Worked example: mean nearest-neighbour distance and formation energy of crystals that contain sulfur

The following table contains calculated values of mean nearest-neighbour distance and formation energy for 9 crystals that contain sulfur. The calculations were carried out in GPAW 26.7.0 with PBEsol. The column of mean atomic mass was not produced by the calculations. It is simply worked out from the formula.

```
crystal        structure  mean atomic mass (u)  mean nearest-neighbour distance (Å)  formation energy (eV/atom)
CaTi2S4             Imma                  37.7                                 2.39                      -1.446
Al3S4              Fd-3m                  29.9                                 2.33                      -0.978
GeSnTe3S              P1                 101.0                                 2.47                      -0.084
NbInS4              R-3m                  56.0                                 2.55                      -0.589
Sr4Cu4Se2SOF4       I4mm                  55.4                                 2.36                      -2.045
Mg2ScTaS6          Fm-3m                  46.7                                 2.58                      -0.766
Zn2CdS3           Cmc2_1                  56.6                                 2.35                      -0.763
Cd3HgS4               Pm                  83.3                                 2.52                      -0.535
Sn2Pb2SeS3        I4/mmm                 103.4                                 2.91                      -0.494
```

When the crystals are compared in pairs, the one with the higher formation energy usually also has the higher mean atomic mass. An exception to this tendency is formed by Al3S4 and Sr4Cu4Se2SOF4. The formation energy of Al3S4 is higher (-0.978 eV/atom against -2.045 eV/atom), yet its mean atomic mass (29.9 u) is lower than that of Sr4Cu4Se2SOF4 (55.4 u). The lowest formation energy in this set, -2.045 eV/atom, belongs to Sr4Cu4Se2SOF4, and the highest formation energy, -0.084 eV/atom, belongs to GeSnTe3S.